## Band gaps in crystals of two elements

Calculated with SCAN in GPAW 26.7.0: band gaps of 6 crystals of two elements. These calculations used structures already relaxed with PBE. The mean atomic mass is not a calculated result. It follows from the formula.

| crystal | structure | band gap (eV) | mean atomic mass (u) |
|---|---|---|---|
| SiO2 | P6_222 | 6.1 | 20.03 |
| Na2O | antifluorite | 2.3 | 20.66 |
| Si3Ge | R3m | 0.8 | 39.22 |
| NiGe | zinc blende | 0.0 | 65.66 |
| Ga5Mo2 | P4/mbm | 0.0 | 77.22 |
| NbCu | R-3m | 0.0 | 78.23 |

Sorting by mean atomic mass brings out an inverse trend. A higher mean atomic mass generally means a smaller band gap.